The following table gives calculated values of distance to the site's neighbours and change in volume per atom for 9 point defects in crystals that contain ruthenium. All values were obtained with r2SCAN+rVV10 in VASP 6.6.1.

| crystal | crystal structure | defect | mean distance to neighbours (Å) | change in volume (%) |
|---|---|---|---|---|
| RhRu7 | P-6m2 | 14.3% Mn | 2.60 | −2.5 |
| Ti2Al2RhRu3 | P4/mmm | Mn-doped, cell of 32 atoms | 2.80 | −0.8 |
| RuBr3 | P6_3/mcm | S-doped, cell of 24 atoms | 2.19 | −0.5 |
| IrRuBr6 | P-31m | Te-doped, cell of 24 atoms | 2.53 | 0.2 |
| Al6CoRhRu4 | P4mm | 16.7% Ga | 2.72 | 0.3 |
| RuAs2 | Pnnm | Se-doped, cell of 24 atoms | 2.49 | 0.4 |
| RuSb2 | Pnnm | Bi-doped, cell of 24 atoms | 2.92 | 0.7 |
| LaRu3B2 | P6/mmm | Cl-doped, cell of 36 atoms | 2.33 | 1.9 |
| CoNiRu | P3m1 | 25% Au | 2.63 | 2.9 |

The table offers no clear connection between the change in volume per atom of a crystal and its distance to the site's neighbours. A mean change in volume per atom of −1.0 % is found for the 3 crystals that contain rhodium, as against 0.9 % for the rest of the table. The change in volume per atom is largest for CoNiRu with 25% Au, at 2.9 %, and smallest for RhRu7 with 14.3% Mn, at −2.5 %.